Calculated mean nearest-neighbour distances, crystals that contain cobalt

We calculate mean nearest-neighbour distances for 7 crystals that contain cobalt with MEAM, running LAMMPS, and list the results below. The mean atomic mass follows from the formula of each crystal and is no output of the calculations.

```
crystal     structure  mean atomic mass (u)  mean nearest-neighbour distance (Å)
AlCoNi   half-Heusler                 48.20                                2.399
Fe5Co3           Cmmm                 57.00                                2.453
FeCo           P2_1/m                 57.39                                2.407
FeCo3      Cu3Au type                 58.16                                2.522
CoNi3        P6_3/mmc                 58.75                                2.482
CoNi        CsCl type                 58.81                                2.430
CoPt             P2/m                127.01                                2.642
```

The mean nearest-neighbour distance spans from 2.399 Å for AlCoNi to 2.642 Å for CoPt. The table shows the mean atomic mass mostly following the mean nearest-neighbour distance: larger mean nearest-neighbour distance, higher mean atomic mass. Compare FeCo3 with CoNi: the mean nearest-neighbour distance of FeCo3 is larger (2.522 Å against 2.430 Å), and still its mean atomic mass is lower, at 58.16 u against 58.81 u.